### Summary of calculated outward shift of the neighbours and density of states near the Fermi level in point defects in crystals that contain germanium

We calculated the outward shift of the neighbours and density of states near the Fermi level of 19 point defects in crystals that contain germanium with r2SCAN, using the unnamed plane-wave code, and collect the results here.

| crystal | crystal structure | defect | mean outward shift of neighbours (Å) | DOS within 0.4 eV of the Fermi level (states/eV per atom) |
|---|---|---|---|---|
| Si2GeSn | P3m1 | Si-on-Ge antisite, cell of 36 atoms | 0.0 | 0.05 |
| SiGe5Sn2 | R3m | Si-on-Ge antisite (site 2 of 5), cell of 32 atoms | 0.0 | 0.06 |
| SiGe2Pb | Pmn2_1 | Pb-on-Si antisite, cell of 32 atoms | 0.2 | 0.09 |
| Si3GeC2 | Cmc2_1 | Ge-on-Si antisite (site 2 of 3), cell of 24 atoms | 0.1 | 0.10 |
| WMoSi3Ge | Amm2 | W vacancy, cell of 35 atoms | 0.0 | 0.11 |
| SiGeSn2 | P3m1 | Sn-on-Ge antisite (next to 1 Ge and 3 Sn), cell of 32 atoms | 0.1 | 0.11 |
| Si9GeC2 | Cm | C vacancy (site 1 of 2), cell of 23 atoms | -0.3 | 0.12 |
| SiGe7Sn2 | Cm | Ge vacancy (site 7 of 7), cell of 29 atoms | -0.3 | 0.22 |
| SiGeSn | P3m1 | Si vacancy (next to 3 Si and 1 Sn), cell of 23 atoms | -0.5 | 0.23 |
| Cu3Ge | P6_3/mmc | Ge vacancy, cell of 23 atoms | 0.0 | 0.26 |
| Pt2SiGe | P2_1/m | Si-on-Pt antisite (site 2 of 2), cell of 32 atoms | 0.0 | 0.27 |
| CoNi3SiGe3 | Pm | Si-on-Ni antisite (next to 2 Co, 4 Ge, 2 Ni and 2 Si), cell of 32 atoms | 0.1 | 0.35 |
| ScZrGa2Ge2 | Amm2 | Ga vacancy (site 1 of 2), cell of 35 atoms | -0.1 | 0.40 |
| Ba4Mg2In2Si3Ge | Fmm2 | In vacancy, cell of 23 atoms | 0.0 | 0.42 |
| GaFe3Ge2 | P6/mmm | Fe vacancy, cell of 35 atoms | 0.0 | 0.46 |
| Zr2TaGe2 | P4/mbm | Ta vacancy, cell of 39 atoms | 0.0 | 0.48 |
| W5Ge3 | P6_3/mcm | W-on-Ge antisite, cell of 32 atoms | 0.0 | 0.59 |
| Ti8Si5Ge3 | P2/m | Si vacancy (site 4 of 4), cell of 31 atoms | 0.0 | 0.60 |
| Co9Ge4B2 | I-42m | B vacancy, cell of 29 atoms | 0.0 | 0.65 |

The density of states near the Fermi level spans from 0.05 states/eV per atom for the Si-on-Ge antisite in Si2GeSn to 0.65 states/eV per atom for the B vacancy in Co9Ge4B2. Knowing the density of states near the Fermi level of a crystal here tells you little about its outward shift of the neighbours. Crystals that contain silicon, 13 in this table, average 0.21 states/eV per atom in density of states near the Fermi level, while the others average 0.47 states/eV per atom.